This table contains band gaps of 7 crystals that contain cadmium. The values come from B3LYP calculations run in PySCF 2.15.1. The geometries were taken from a previous relaxation with r2SCAN. The column for mean atomic mass is computed from the formula alone.

```
crystal,structure,band gap (eV),mean atomic mass (u)
Cd4SeS3,P3m1,1.99,78.10
Cd4Te3Se,P-43m,1.67,113.93
CdTe,wurtzite,1.67,120.00
CdSiAs2,I-42d,1.61,72.58
CdAs2,I4_122,1.20,87.42
Cd3TeSe2,P3m1,1.14,103.80
Cd2SiGeAs4,I-4,1.08,78.15
```

Cd4SeS3 has the largest band gap, at 1.99 eV. Cd2SiGeAs4 has the smallest, at 1.08 eV. In this table, band gap and mean atomic mass appear unrelated. The 3 crystals that contain arsenic have a mean band gap of 1.30 eV. For the others the mean is 1.62 eV.